On the densities of states near the Fermi level of crystals of space group Pm that contain tin

This table holds calculated densities of states near the Fermi level for 7 crystals of space group Pm that contain tin, obtained with PW91 in FLEUR. Structural relaxation had been done separately, with PBEsol. The mean atomic mass came from the formula, not from the calculations.

\begin{tabular}{lrr}
\hline
crystal & DOS within 0.2 eV of the Fermi level (states/eV per atom) & mean atomic mass (u) \\
\hline
CoNi2Cu3Sn2 & 0.597 & 75.5 \\
Ni4CuAgSn2 & 0.596 & 80.5 \\
CoAg4PdSn2 & 0.568 & 104.3 \\
NiAg4PdSn2 & 0.431 & 104.3 \\
CuAg3Pd2Sn2 & 0.358 & 104.7 \\
Ag4AuPdSn2 & 0.310 & 121.5 \\
CuAg3Au2Sn2 & 0.272 & 127.3 \\
\hline
\end{tabular}

At the top of the range in density of states near the Fermi level stood CoNi2Cu3Sn2 with 0.597 states/eV per atom, and at the bottom CuAg3Au2Sn2 with 0.272 states/eV per atom. Crystals with a higher mean atomic mass mostly had a lower density of states near the Fermi level.

Across the table, the 3 crystals that contain nickel had a mean density of states near the Fermi level of 0.541 states/eV per atom, and the others one of 0.377 states/eV per atom. CoAg4PdSn2 and CuAg3Pd2Sn2 had nearly the same mean atomic mass, 104.3 u and 104.7 u, but clearly different density of states near the Fermi level: 0.568 states/eV per atom against 0.358 states/eV per atom.